# Computed band gap, electron affinity and surface energy across films that contain titanium

We report here the band gap, electron affinity and surface energy of 12 films that contain titanium. Each value comes from a PBE calculation run in Quantum ESPRESSO.

```
crystal            crystal structure    film  band gap (eV)  electron affinity (eV)  surface energy (J/m²)
TiGeO4(100)                  P-42_1m   9.1 Å          2.099                     5.8                    0.6
ZrTiO4(001)                     P2_1   5.1 Å          2.661                     1.9                    2.1
TiSiC2(10-10)                 P6_3mc   5.5 Å          0.413                     2.9                    1.7
HfTiO4(001)                     C2/m  19.5 Å          3.053                     5.3                    1.1
TiSnO4(010)                     Cmmm   6.7 Å          2.260                     5.2                    0.5
TiTl2As2S6(10-10)                P-3  11.4 Å          1.023                     3.9                    0.3
ZrTi3O8(100)                    Cmmm   9.9 Å          1.554                     5.8                    0.7
TiO2(100)                   I4_1/amd   3.8 Å          2.644                     4.8                    0.4
LuTiClO3(100)                   C2/m   9.5 Å          2.593                     3.6                    0.9
HfTi2Si3C6(010)                   Cm  14.5 Å          0.526                     3.7                    1.7
TiNbO4(001)                   P2_1/c   5.1 Å          0.148                     4.2                    0.9
TiSiO4(110)                   I4_1md   4.4 Å          3.357                     4.7                    0.5
```

No clear connection between the band gap and the electron affinity can be seen in these data. Of all entries, TiNbO4(001) shows the smallest band gap, 0.148 eV, and TiSiO4(110) the largest, 3.357 eV.